Below are 20 crystals that contain gallium. For each, the table gives volume per atom and shear modulus, calculated with SevenNet-0+D3(BJ) in SevenNet 0.13.0.

\begin{tabular}{lrr}
\hline
crystal & volume per atom (Å³) & shear modulus (GPa) \\
\hline
GaInSeS2 (Cmc2\_1) & 23.2 & 16 \\
GaInS2 (P6\_3mc) & 24.0 & 14 \\
Ca3Ga2Cl2O5 (I4/mmm) & 14.0 & 37 \\
ScAlGa2O6 (R3) & 10.0 & 86 \\
Lu4NbGaO10 (Cc) & 14.1 & 39 \\
Al3Ga5Se6S2 (P3m1) & 24.0 & 14 \\
Al2Ga2InP5 (Imm2) & 21.1 & 28 \\
AlGa3B2P6 (Pm) & 16.8 & 34 \\
Y2GaInO6 (P-6m2) & 13.5 & 56 \\
AlGaS3 (Cm) & 18.8 & 31 \\
Ga2InAs3 (Imm2) & 24.6 & 22 \\
Ga8Se7S (P3m1) & 24.4 & 15 \\
NaGaO2 (Pna2\_1) & 13.3 & 30 \\
Ga2In2Se3S (P3m1) & 26.4 & 13 \\
Ga3InSe4 (P3m1) & 26.0 & 15 \\
Al2Ga2SbAs3 (Cm) & 24.1 & 24 \\
AlGa3In2N6 (P31m) & 12.6 & 77 \\
AlGaInP3 (Cm) & 21.8 & 30 \\
TaGaO4 (C2/m) & 12.7 & 59 \\
AlGa2InSbAs3 (P3m1) & 25.5 & 18 \\
\hline
\end{tabular}

In most cases, the shear modulus is lower when the volume per atom is larger. This is a tendency, not a law. AlGa2InSbAs3 goes against this. Its volume per atom is larger than that of GaInS2, 25.5 Å³ against 24.0 Å³. Yet its shear modulus is higher: 18 GPa against 14 GPa. Look also at Ga2InAs3 and Al3Ga5Se6S2. With 24.6 Å³, Ga2InAs3 has the larger volume per atom of the two, while Al3Ga5Se6S2 has 24.0 Å³. In shear modulus, though, Ga2InAs3 comes out higher, with 22 GPa against 14 GPa for Al3Ga5Se6S2. Compare the two ends. ScAlGa2O6 shows the highest shear modulus, 86 GPa. Ga2In2Se3S shows the lowest shear modulus, 13 GPa.